## Computed degree of spin polarisation near the Fermi level, net spin moment per atom and density of states near the Fermi level of selected crystals that contain tin

The degree of spin polarisation near the Fermi level, net spin moment per atom and density of states near the Fermi level of 15 crystals that contain tin are given in the table below. None of these values is measured: each was calculated with LDA in CP2K. Prior to the calculations reported here, each structure was relaxed with PBE.

```
crystal            degree of spin polarisation (%)  net moment per atom (μB)  DOS within 0.2 eV of the Fermi level (states/eV per atom)
FeSnBi2O6 (Cm)                                  83                       0.4                                                      0.353
VCo2Sn (Heusler)                                71                       0.7                                                      0.983
MoSnO4 (Cmmm)                                   63                       0.3                                                      0.391
TiSnPb3C3 (P3m1)                                42                       0.3                                                      0.544
Na2MnSnTe4 (Cm)                                 31                       0.5                                                      0.447
Mn6GeSn (P4/mmm)                                25                       1.8                                                      1.116
MnSnBi2O6 (Cm)                                  17                       0.5                                                      0.108
TiV3SnC3 (P3m1)                                 13                       0.2                                                      0.867
VGaSnC (P3m1)                                   13                       0.1                                                      0.631
Mn3Sn (P6_3/mmc)                                11                       1.5                                                      1.092
V3Fe3Sn2 (P-6m2)                                11                       0.7                                                      0.799
Mn2FeSn (Ama2)                                   6                       1.6                                                      1.066
Mn6SnBi (P-6m2)                                  3                       1.5                                                      1.010
Fe3Mo3Sn2 (P-6m2)                                3                       0.9                                                      0.513
Mn5FeSn2 (Amm2)                                  2                       1.5                                                      1.101
```

- The density of states near the Fermi level is highest for Mn6GeSn, at 1.116 states/eV per atom, and lowest for MnSnBi2O6, at 0.108 states/eV per atom.
- In most cases a higher density of states near the Fermi level goes with a larger net spin moment per atom.
- One exception concerns VGaSnC and MnSnBi2O6. The density of states near the Fermi level is higher for VGaSnC (0.631 states/eV per atom) than for MnSnBi2O6 (0.108 states/eV per atom), while the net spin moment per atom of VGaSnC, at 0.1 μB, is smaller than that of MnSnBi2O6, at 0.5 μB.
- Another case that does not fit is TiV3SnC3 against Na2MnSnTe4. Although TiV3SnC3 has the higher density of states near the Fermi level, at 0.867 states/eV per atom rather than 0.447 states/eV per atom, its net spin moment per atom of 0.2 μB is smaller than the 0.5 μB calculated for Na2MnSnTe4.
- Averaged over the 3 crystals that contain oxygen, the density of states near the Fermi level is 0.284 states/eV per atom, compared with 0.847 states/eV per atom for the rest.